### Calculated densities of states near the Fermi level of crystals of space group P6_3/mmc

The table lists densities of states near the Fermi level for 10 crystals of space group P6_3/mmc, calculated with PBE in Quantum ESPRESSO. Structures were relaxed beforehand with PBEsol. The mean atomic mass follows directly from each formula and is not an output of the calculations.

| crystal | mean atomic mass (u) | DOS within 0.2 eV of the Fermi level (states/eV per atom) |
|---|---|---|
| TaPbTe3 | 154.2 | 0.58 |
| Ag | 107.9 | 0.27 |
| Mg2SiPb | 71.0 | 0.52 |
| HfP | 104.7 | 0.25 |
| NaCuSi | 38.2 | 0.56 |
| Zr2AlN | 55.9 | 0.38 |
| ZrAs | 83.1 | 0.30 |
| Pt2Si | 139.4 | 0.42 |
| MoC | 54.0 | 0.34 |
| Zr2CrN | 62.1 | 0.59 |

The highest density of states near the Fermi level belongs to Zr2CrN, at 0.59 states/eV per atom, and the lowest density of states near the Fermi level to HfP, at 0.25 states/eV per atom. No consistent trend links density of states near the Fermi level and mean atomic mass in these data. For TaPbTe3, the density of states near the Fermi level is 0.58 states/eV per atom and the mean atomic mass is 154.2 u. For Zr2CrN, they are 0.59 states/eV per atom and 62.1 u. The densities of states near the Fermi level nearly agree, while the mean atomic masses do not.